# Electron affinity and minimum direct gap for a set of single layers

For this exercise I calculated the electron affinity and minimum direct gap of 9 single layers with MS2, running GPAW, and collected the results in the table below. The crystal structures come from an earlier relaxation with PBEsol.

```
crystal   electron affinity (eV)  minimum direct gap (eV)
TiSe2                      5.579                      1.1
TiIN                       5.309                      0.2
Hf3SeS5                    5.121                      1.9
PbBi2Te4                   4.376                      1.2
SnBi2Te4                   4.351                      0.9
GeBi2Te4                   4.193                      1.2
WMoS4                      4.121                      1.8
WS2                        3.837                      2.0
MgZnCl4                    2.602                      5.5
```

- No crystal in the table has an electron affinity above that of TiSe2 (5.579 eV) or below that of MgZnCl4 (2.602 eV).
- In most cases, the crystals whose minimum direct gap is larger are those whose electron affinity is smaller.
- Among the exceptions I count Hf3SeS5 and GeBi2Te4. Here the crystal with the larger minimum direct gap, Hf3SeS5 (1.9 eV against 1.2 eV), has the larger electron affinity (5.121 eV against 4.193 eV).